This table gives the Drude plasma energy, formation energy and product of resistivity and mean free path of 13 crystals of space group I4/mmm. The values come from PBE calculations run in GPAW. The mean atomic mass was taken from the formula, not from the calculations.

```
crystal  Drude plasma energy (eV)  formation energy (eV/atom)  mean atomic mass (u)  resistivity × mean free path (×10⁻¹⁶ Ω m²)
TaNi2                       4.117                     -0.3444                 99.45                                        13.4
NbMo2                       7.208                     -0.1134                 94.94                                         8.3
SrGa4                       4.562                     -0.4093                 73.30                                        23.3
Sc2Ge2B                     3.824                     -0.0833                 49.20                                        15.5
YAu2                        4.739                     -0.8942                160.95                                        16.1
ZrGa3                       5.003                     -0.5061                 75.10                                        15.5
TiGa3                       4.534                     -0.3780                 64.26                                        14.6
TaMo2                       6.845                     -0.1657                124.28                                         9.2
Sc2BC2                      3.822                     -0.6371                 24.95                                        15.4
YC2                         6.575                      1.5083                 37.64                                         8.4
Pd2Si                       6.754                     -0.6037                 80.31                                        10.2
TaW2                        6.531                     -0.1057                182.88                                        10.1
Li2Mg                       7.003                     -0.0454                 12.73                                         9.0
```

A higher Drude plasma energy tends to go with a smaller product of resistivity and mean free path. The rule does not hold for every pair. SrGa4 and Sc2BC2 form an exception. The Drude plasma energy of SrGa4 is 4.562 eV, against 3.822 eV for Sc2BC2. The product of resistivity and mean free path of SrGa4 is 23.3 ×10⁻¹⁶ Ω m², which is larger than the 15.4 ×10⁻¹⁶ Ω m² of Sc2BC2. The 3 crystals that contain gallium have a mean product of resistivity and mean free path of 17.8 ×10⁻¹⁶ Ω m². The other crystals have a mean of 11.6 ×10⁻¹⁶ Ω m². SrGa4 and TiGa3 agree closely in Drude plasma energy, with 4.562 eV and 4.534 eV. They differ clearly in product of resistivity and mean free path, with 23.3 ×10⁻¹⁶ Ω m² and 14.6 ×10⁻¹⁶ Ω m².